## Crystals that contain tantalum and their mean nearest-neighbour distance, formation energy and density of states near the Fermi level

Calculations with LDA in Quantum ESPRESSO gave the mean nearest-neighbour distance, formation energy and density of states near the Fermi level of 15 crystals that contain tantalum. The table shows the results. The mean atomic mass is set by the formula of each crystal. The calculations do not affect it.

```
crystal    structure  mean nearest-neighbour distance (Å)  formation energy (eV/atom)  mean atomic mass (u)  DOS within 0.2 eV of the Fermi level (states/eV per atom)
TaRh          P4/mmm                                2.752                      -0.491                 141.9                                                      0.721
TaPd2           Immm                                2.745                      -0.510                 131.3                                                      0.570
Ta2N           P-31m                                2.119                      -1.253                 125.3                                                      0.332
TaCuRh3W         R3m                                2.527                       0.009                 122.8                                                      1.043
TaCuWMo3         R3m                                2.642                       0.182                 119.4                                                      0.708
TaAlCoIr        P4mm                                2.520                      -0.610                 114.8                                                      0.591
TaCo3CuW         R3m                                2.428                      -0.041                 100.9                                                      1.299
TaNi3CuW         R3m                                2.456                      -0.062                 100.7                                                      1.199
TaC        NiAs type                                2.249                      -0.300                  96.5                                                      0.416
Ta2MoCN2        Amm2                                2.040                      -1.019                  83.0                                                      0.175
TaSnPb2O6     P4/mmm                                2.155                      -2.003                  81.0                                                      0.372
TiTaCo6       P4/mmm                                2.472                      -0.317                  72.8                                                      1.038
Zr2TaNbN4      P-6m2                                2.199                      -1.831                  64.0                                                      0.359
TaNbVN3         P3m1                                2.133                      -1.535                  61.1                                                      0.124
TaRuO4          Cmmm                                1.974                      -2.282                  57.7                                                      0.638
```

The mean atomic mass tends to follow the mean nearest-neighbour distance. When the mean nearest-neighbour distance is larger, the mean atomic mass is mostly higher. TiTaCo6 and Ta2N go against this trend. TiTaCo6 has the larger mean nearest-neighbour distance of the two, 2.472 Å against 2.119 Å. Yet its mean atomic mass is lower: 72.8 u against 125.3 u. In this table, the mean nearest-neighbour distance of TaRh is the largest, at 2.752 Å. That of TaRuO4 is the smallest, at 1.974 Å.